Distance to the site's neighbours and substitution energy of arsenic-doped crystals

This table covers 13 arsenic-doped crystals. For each crystal it gives distance to the site's neighbours and substitution energy. The values come from PBE+D3(BJ) calculations run in the unnamed code.

```
crystal      crystal structure                                                              defect  mean distance to neighbours (Å)  substitution energy (eV)
ZrSnSe2S2                 P2/m                                          As-doped, cell of 24 atoms                             2.75                     1.490
PtTe2                CdI2 type                                          As-doped, cell of 27 atoms                             2.59                     0.244
Hf4SeS7                   P3m1                                          As-doped, cell of 36 atoms                             2.64                     2.892
NbWSeS3                   P3m1                                          As-doped, cell of 24 atoms                             2.54                     2.065
HfSeS                    P-3m1                                          As-doped, cell of 48 atoms                             2.66                     1.971
ZrVS4                    P-6m2  As-doped, +1% biaxial strain in the (0001) plane, cell of 24 atoms                             2.78                     2.477
Ti4Te3Se3S2               P3m1                                          As-doped, cell of 36 atoms                             2.70                     1.063
W2SeS3                   P-3m1                                          As-doped, cell of 36 atoms                             2.54                     1.482
Sb2Se3                    Pnma                                          As-doped, cell of 40 atoms                             2.68                     1.241
BiSbTe2Se                  R3m                                          As-doped, cell of 35 atoms                             2.96                     1.211
GaIn7TeSe7                P3m1                                          As-doped, cell of 64 atoms                             2.60                     1.565
InSb3Te6                   R3m                                          As-doped, cell of 40 atoms                             2.77                     0.530
Ga3InSe3S                 P3m1                                          As-doped, cell of 32 atoms                             2.42                     1.481
```

The substitution energy is highest for As-doped Hf4SeS7 (2.892 eV) and lowest for As-doped PtTe2 (0.244 eV). The distance to the site's neighbours does not follow the substitution energy in any clear way here. Averaged over the 5 crystals that contain tellurium, the substitution energy is 0.923 eV. Averaged over the others, it is 1.887 eV.

Each defect is neutral. Its energy is computed for exchange of atoms with the pure elements.